For 6 crystals of space group R3m, we compute the densities of states near the Fermi level with optB86b-vdW, using VASP 6.6.1, and collect the results in the table below. Before these calculations, we relax the crystal structures with PBE. We do not calculate the mean atomic mass. We take it from the formula of each crystal.

\begin{tabular}{lrr}
\hline
crystal & mean atomic mass (u) & DOS within 0.2 eV of the Fermi level (states/eV per atom) \\
\hline
Nb4MoCN4 & 53.56 & 0.462 \\
TaAlWC & 100.95 & 0.750 \\
TiNb4CN4 & 48.75 & 0.456 \\
Ge3Sn & 84.15 & 0.084 \\
Nb4CrCN4 & 49.17 & 0.435 \\
Nb4WCN4 & 62.35 & 0.439 \\
\hline
\end{tabular}

At 0.750 states/eV per atom, the density of states near the Fermi level of TaAlWC is the highest density of states near the Fermi level in the table. The lowest density of states near the Fermi level belongs to Ge3Sn, with 0.084 states/eV per atom. Sorting the crystals by mean atomic mass does not bring the density of states near the Fermi level into any clear order. Here only one element changes, each time to the one below it in the same group, and the density of states near the Fermi level goes up at some steps and down at others (Nb4CrCN4 0.435 states/eV per atom, Nb4MoCN4 0.462 states/eV per atom, Nb4WCN4 0.439 states/eV per atom).